## Table of elastic constant C13 and Poisson's ratio for crystals that contain copper

Here we list 18 crystals that contain copper together with their elastic constant C13 and Poisson's ratio. The values are results of PET-OMat-S calculations that we run in UPET 0.3.1.

```
crystal     structure  C13 (GPa)  Poisson's ratio
Ba2CuWSe6        I4/m      28.47            0.379
AlCuTe2         I-42d      41.51            0.313
Cu3Ag3N2        P-4m2      43.32            0.379
CdCuS2           P3m1      46.32            0.393
ZnCu2SiSe4        I-4      51.04            0.298
Cu2SiSnP4         I-4      67.97            0.372
In2Cu9Sn        P-3m1      71.85            0.366
CoCu2           P-3m1      86.14            0.325
AlCuRh           P3m1      91.01            0.322
Co2Cu       CdI2 type      93.51            0.306
CoCu3        P6_3/mmc      94.32            0.343
Cu6Au            R-3m      97.62            0.370
CoNi2Cu2         R-3m      98.01            0.313
Ti2AlCu          P4mm     103.34            0.294
AlNiCu2        P4/mmm     121.93            0.321
Al3Cu2Ir       P4/mmm     132.95            0.400
Al4Ni5Cu       P4/mmm     148.30            0.343
TiTaCuRu         P4mm     153.97            0.334
```

At the top of the range for Poisson's ratio stands Al3Cu2Ir with 0.400. At the bottom stands Ti2AlCu with 0.294. Across the table, elastic constant C13 and Poisson's ratio vary without a clear pattern between them.